Listed here are the net spin moment per atom, density of states near the Fermi level and degree of spin polarisation near the Fermi level of 9 crystals that contain sulfur. Each value was computed with PBEsol in VASP.

```
crystal	structure	net moment per atom (μB)	DOS within 0.2 eV of the Fermi level (states/eV per atom)	degree of spin polarisation (%)
TiMoS4	P-4m2	0.30	0.6	38
Y2Mn2S3O3	P-4m2	0.71	0.5	26
Ca2V2S3O3	Fmm2	0.19	0.4	73
CrSO6	P4/mmm	0.16	0.5	2
Li3CrS4	P-43m	0.12	0.5	100
DyNbS4	I-4m2	0.84	1.7	95
MnFeSO	R3m	1.77	0.9	35
BaMoS3	P6_3/mmc	0.25	0.4	67
SmS	rock salt	2.92	4.0	96
```

Where the net spin moment per atom is larger, the density of states near the Fermi level is mostly higher as well. An exception is BaMoS3. It has a larger net spin moment per atom than Li3CrS4 (0.25 μB and 0.12 μB), yet a lower density of states near the Fermi level (0.4 states/eV per atom and 0.5 states/eV per atom).